This table gives calculated values of the gap between filled and empty levels and defect formation energy for 12 point defects in crystals that contain molybdenum, obtained with r2SCAN in GPAW.

| crystal | crystal structure | defect | gap between filled and empty levels (eV) | defect formation energy (eV) |
|---|---|---|---|---|
| K2MoO4 | spinel | O interstitial, cell of 29 atoms | 3.463 | 1.2 |
| MoPO5 | P4/n | Mo vacancy, cell of 27 atoms | 1.251 | 11.0 |
| Cd2WMoO8 | P2 | O vacancy (site 4 of 4), cell of 23 atoms | 1.154 | 4.8 |
| WMoPb2O8 | I-4 | Pb vacancy (site 2 of 2), cell of 23 atoms | 0.955 | 5.7 |
| Mo5Te2Se8 | – | Se vacancy (site 7 of 8), sheet, cell of 29 atoms | 0.855 | 2.9 |
| W2MoS6 | – | S-on-Mo antisite, sheet, cell of 36 atoms | 0.617 | 6.5 |
| MoS2 | – | Mo-on-S antisite, sheet, cell of 36 atoms | 0.509 | 8.1 |
| MoSi2 | P6_222 | Mo vacancy, cell of 26 atoms | 0.000 | 3.2 |
| W2MoSi6 | C222 | H interstitial, cell of 37 atoms | 0.000 | 2.4 |
| WMo2Si6 | C222 | W vacancy, cell of 35 atoms | 0.000 | 2.7 |
| Na2MoO4 | spinel | Na vacancy, cell of 27 atoms | 0.000 | 5.5 |
| WMoO6 | P4mm | O vacancy (next to 1 Mo), cell of 31 atoms | 0.000 | 3.2 |

Knowing the gap between filled and empty levels of a crystal in this table does not allow a useful estimate of its defect formation energy. The 3 crystals that contain silicon have a mean gap between filled and empty levels of 0.000 eV. For the others the mean is 0.978 eV. The defects are neutral, and their energies refer to atoms exchanged with the pure elements.